The table lists the density and volume per atom of 10 crystals of space group P6_3/mmc that contain carbon, calculated with PBE in the unnamed code.

| crystal | density (g/cm³) | volume per atom (Å³) |
|---|---|---|
| Na3GaC | 2.0 | 25.0 |
| Li3GaC | 2.4 | 14.3 |
| Al3C | 2.7 | 14.4 |
| SiC2 | 3.4 | 8.4 |
| ZrC3 | 4.5 | 11.6 |
| Cr2AlC | 5.3 | 11.1 |
| AlCr2C | 5.3 | 11.1 |
| HfC3 | 8.0 | 11.1 |
| WC3 | 9.9 | 9.2 |
| W2C3 | 13.8 | 9.7 |

Of all the entries, Na3GaC has the largest volume per atom, at 25.0 Å³. The smallest volume per atom, 8.4 Å³, is found for SiC2. The volume per atom and the density broadly run in opposite directions: crystals with a larger volume per atom generally have a lower density.

For HfC3 and SiC2 the order is different: HfC3 has the larger volume per atom (11.1 Å³ versus 8.4 Å³), while its density (8.0 g/cm³) is higher than that of SiC2 (3.4 g/cm³). Density equals mean atomic mass over volume per atom. HfC3 has more room per atom than SiC2, but its atoms average 53.6 u against 17.4 u, which is enough to make it the denser of the two.